What follows is a table of 10 crystals that contain scandium. The mean nearest-neighbour distance, minimum direct gap and formation energy given for each were calculated in SIESTA with WC. It should be kept in mind that such calculations say nothing about whether each of these crystals can actually be made. Some of them exist only on paper.

| crystal | structure | mean nearest-neighbour distance (Å) | minimum direct gap (eV) | formation energy (eV/atom) |
|---|---|---|---|---|
| ScIn5N6 | P31m | 2.139 | 0.7 | -0.44 |
| LaScAl2O6 | P3m1 | 2.092 | 3.0 | -3.02 |
| LaLu2ScO6 | P3m1 | 2.215 | 3.7 | -3.65 |
| ScCdS2Cl | P2/m | 2.547 | 1.1 | -1.24 |
| MgSc2S4 | spinel | 2.490 | 1.4 | -1.93 |
| Sc2AlInN4 | P3m1 | 2.031 | 1.8 | -1.42 |
| ScInO3 | R-3 | 2.077 | 3.2 | -2.68 |
| ScAlO3 | R-3c | 1.915 | 4.0 | -3.38 |
| ScInO3 | R-3c | 2.071 | 1.8 | -2.57 |
| Sc5InN6 | Cm | 2.135 | 1.8 | -1.86 |

Of all the crystals in the table, ScIn5N6 has the highest formation energy, -0.44 eV/atom, and LaLu2ScO6 the lowest, -3.65 eV/atom. Crystals with a higher formation energy tend to have a smaller minimum direct gap, though the rule is not without exceptions.

One departure from the rule is found in Sc2AlInN4, whose formation energy of -1.42 eV/atom is higher than the -1.93 eV/atom of MgSc2S4, while its minimum direct gap of 1.8 eV is larger than the 1.4 eV of MgSc2S4. It is useful to split the table. The 5 crystals that contain oxygen average -3.06 eV/atom in formation energy, while the others average -1.38 eV/atom.